# Crystals of space group R3m: elastic constant C13 and c-axis thermal expansion coefficient at 300 K

Calculated elastic constant C13 and c-axis thermal expansion coefficient at 300 K of 13 crystals of space group R3m are given below. Method: PBEsol. Program: VASP.

\begin{tabular}{lrr}
\hline
crystal & C13 (GPa) & c-axis thermal expansion coefficient at 300 K (×10⁻⁶/K) \\
\hline
AlBSbN & 55.47 & 5.25 \\
InBAsN & 54.18 & 4.74 \\
Ga4SbAs2P & 32.81 & 5.87 \\
GaBP2 & 49.83 & 3.69 \\
Si3Ge & 39.33 & 3.83 \\
Ga2SbAs & 29.12 & 6.60 \\
AlBAsN & 51.36 & 3.12 \\
MgPbTeSe & 38.90 & 18.66 \\
AlGa3P4 & 41.90 & 4.57 \\
Ga4AsP3 & 37.78 & 5.43 \\
B2SbAs & 40.62 & 4.16 \\
NaCNO & 20.67 & 8.39 \\
Ga3AlAs4 & 34.28 & 5.65 \\
\hline
\end{tabular}

C-axis thermal expansion coefficient at 300 K: maximum 18.66 ×10⁻⁶/K (MgPbTeSe), minimum 3.12 ×10⁻⁶/K (AlBAsN). In most cases, the higher the elastic constant C13, the smaller the c-axis thermal expansion coefficient at 300 K. AlBSbN and Si3Ge depart from this. The elastic constant C13 of AlBSbN is higher (55.47 GPa against 39.33 GPa), but its c-axis thermal expansion coefficient at 300 K is larger (5.25 ×10⁻⁶/K against 3.83 ×10⁻⁶/K). Si3Ge and MgPbTeSe have nearly the same elastic constant C13 (39.33 GPa and 38.90 GPa) but clearly different c-axis thermal expansion coefficients at 300 K (3.83 ×10⁻⁶/K and 18.66 ×10⁻⁶/K).